## Data set: band gaps of crystals with the antifluorite structure

What follows is a table of band gaps for 8 crystals with the antifluorite structure, computed with VASP 6.6.1 at the HSE06 level. The crystal structures used here had already been relaxed with LDA before these calculations were run. Unlike the other columns, the mean atomic mass is not calculated in these runs. It is derived from the formula alone.

| crystal | mean atomic mass (u) | band gap (eV) |
|---|---|---|
| Li2Se | 30.95 | 3.8 |
| Na2Se | 41.65 | 3.2 |
| Na2Te | 57.86 | 3.0 |
| K2Te | 68.60 | 3.2 |
| Ag2Se | 98.24 | 0.0 |
| Rb2Te | 99.51 | 2.8 |
| Ag2Te | 114.45 | 0.0 |
| Cs2Te | 131.14 | 2.8 |

- In the series Na2Te 3.0 eV, K2Te 3.2 eV, Rb2Te 2.8 eV, Cs2Te 2.8 eV, where only one element changes as it moves down its group, the band gap does not change in one direction throughout.
- Across the table, crystals with a larger band gap tend to have a lower mean atomic mass, although the trend is not strict.
- One departure from this trend is Cs2Te: its band gap of 2.8 eV is larger than that of Ag2Se (0.0 eV), yet its mean atomic mass, 131.14 u, is higher than the 98.24 u of Ag2Se.